Here we look at 16 crystals of space group P4/mmm. For each one, the longitudinal speed of sound and Debye temperature were computed with PET-OMAD-S, using UPET, and the results are collected in the table.

```
crystal,longitudinal speed of sound (km/s),elastic Debye temperature (K)
Pb2TeS,3.12,181.11
TaMo3,5.34,348.06
AlNi,6.26,467.32
CsRbF2,3.15,195.08
ZrSF2,6.78,433.05
TaCu2Ir,4.62,302.37
K2HCl,4.15,263.43
TaNbRu6,5.88,423.22
TiNb2Ru3,5.69,355.35
BaSrF4,4.60,305.15
AuPd,3.75,203.13
HfWSi2,4.35,219.42
WMoSi4,7.23,620.64
Ca2SeS,5.53,377.34
ScHfN2,7.03,638.34
Al2AsP,5.99,389.37
```

For longitudinal speed of sound, the table runs from 3.12 km/s for Pb2TeS up to 7.23 km/s for WMoSi4. In this table, Debye temperature and longitudinal speed of sound tend to move in the same direction, with a higher Debye temperature in most cases pairing with a higher longitudinal speed of sound. The trend breaks for AlNi and ZrSF2: AlNi has a higher Debye temperature (467.32 K, against 433.05 K for ZrSF2), but the longitudinal speed of sound of AlNi is lower, at 6.26 km/s against 6.78 km/s.